Below are 7 crystals of space group Fm-3m that contain selenium. Their minimum optical phonon frequency and lattice parameter a come from calculations with PET-OMat-S, run in UPET 0.3.1.

| crystal | min. optical phonon at Γ (cm⁻¹) | a (Å) |
|---|---|---|
| Sr2FeSeO6 | −105 | 7.87 |
| CrMoSe6 | −182 | 9.73 |
| La2MnAlSe6 | −103 | 9.85 |
| Sr2CrFeSe6 | −119 | 9.88 |
| La2TiAlSe6 | −105 | 9.92 |
| Sr2FeWSe6 | −86 | 10.01 |
| La2ScAlSe6 | −110 | 10.05 |

Of all the crystals here, La2ScAlSe6 has the largest lattice parameter a, with 10.05 Å. The smallest lattice parameter a is found for Sr2FeSeO6, with 7.87 Å. The lattice parameter a and the minimum optical phonon frequency show no clear relation in this table. A negative value in this phonon table is not a real frequency. It is an imaginary one, and its presence tells us the structure is not stable in this form.